Below are the effective electron mass and mean nearest-neighbour distance of 15 crystals that contain sodium. The values are results of SCAN calculations carried out with VASP. Values of the mean atomic mass follow from the composition and were not obtained from the calculations.

| crystal | structure | electron mass (mₑ) | mean atomic mass (u) | mean nearest-neighbour distance (Å) |
|---|---|---|---|---|
| KNa3Te2 | P-4m2 | 0.254 | 60.54 | 3.22 |
| Na2BiSbO6 | R3 | 0.445 | 47.27 | 2.07 |
| NaGa2AgTe4 | I-4 | 0.113 | 97.59 | 2.69 |
| KNa3Te2O6 | P-3 | 1.477 | 38.27 | 2.09 |
| Na2PbO2 | C2/c | 0.679 | 57.04 | 2.19 |
| NaReS4 | I4_1/amd | 0.654 | 56.24 | 2.25 |
| BaNa2SiTe4 | I-42m | 0.384 | 90.22 | 2.78 |
| NaMgCuTe2 | P-4m2 | 0.152 | 73.21 | 2.82 |
| Na6SbAsO8 | P23 | 0.455 | 28.91 | 1.98 |
| K3NaTe2 | P-4m2 | 0.293 | 65.91 | 3.43 |
| NaLi2As | Heusler | 0.302 | 27.95 | 2.76 |
| Na4Br3Cl | Pm-3m | 0.343 | 45.89 | 2.91 |
| NaNO3 | R-3c | 2.525 | 17.00 | 1.48 |
| NaCl | rock salt | 0.403 | 29.22 | 2.78 |
| NaCdCuTe2 | P-4m2 | 0.078 | 90.83 | 2.83 |

A larger mean nearest-neighbour distance usually goes together with a smaller effective electron mass in this table. The trend is broken by Na4Br3Cl and NaGa2AgTe4. With 2.91 Å, Na4Br3Cl has a larger mean nearest-neighbour distance than NaGa2AgTe4 with 2.69 Å, but the effective electron mass of Na4Br3Cl (0.343 mₑ) is larger than that of NaGa2AgTe4 (0.113 mₑ). The effective electron mass is largest for NaNO3 (2.525 mₑ) and smallest for NaCdCuTe2 (0.078 mₑ). Separating the 5 crystals that contain oxygen from the others gives mean effective electron masses of 1.116 mₑ and 0.298 mₑ, respectively.